**Minimum direct gaps of crystals that contain lithium**

The following table gives calculated minimum direct gaps for 9 crystals that contain lithium. The calculations used WC and were carried out in GPAW. Structural relaxation was done separately, with r2SCAN, ahead of the calculations reported here. Do not count the mean atomic mass among the computed results. It is fixed by the formula. Keep in mind that these calculations say nothing about whether every crystal listed can actually be made. Some are known only on paper.

| crystal | structure | minimum direct gap (eV) | mean atomic mass (u) |
|---|---|---|---|
| LiIO3 | P6_3 | 3.79 | 36.37 |
| Li14P2N6O3 | P-3 | 3.97 | 11.65 |
| Ba2Li2CS | P-6m2 | 0.54 | 55.44 |
| RbLiH2 | P4/mmm | 1.86 | 23.61 |
| LiGaO2 | I4_1/amd | 3.70 | 27.17 |
| Li5AlO4 | Pmmn | 5.05 | 12.57 |
| NaLiTa2Se6 | Amm2 | 1.19 | 86.57 |
| LiTaN2 | R-3m | 1.85 | 53.98 |
| NaLiSn4Cl10 | I422 | 2.78 | 53.70 |

The minimum direct gap spans a range from 0.54 eV for Ba2Li2CS up to 5.05 eV for Li5AlO4. In most rows, a higher mean atomic mass is paired with a smaller minimum direct gap. Treat this as a tendency, not a rule.

LiIO3 and RbLiH2 go against this tendency. The mean atomic mass of LiIO3 (36.37 u) is higher than that of RbLiH2 (23.61 u), yet its minimum direct gap (3.79 eV) is larger than the minimum direct gap of RbLiH2 (1.86 eV). Averaged over the 4 crystals that contain oxygen, the minimum direct gap is 4.13 eV, compared with 1.64 eV for the remaining crystals.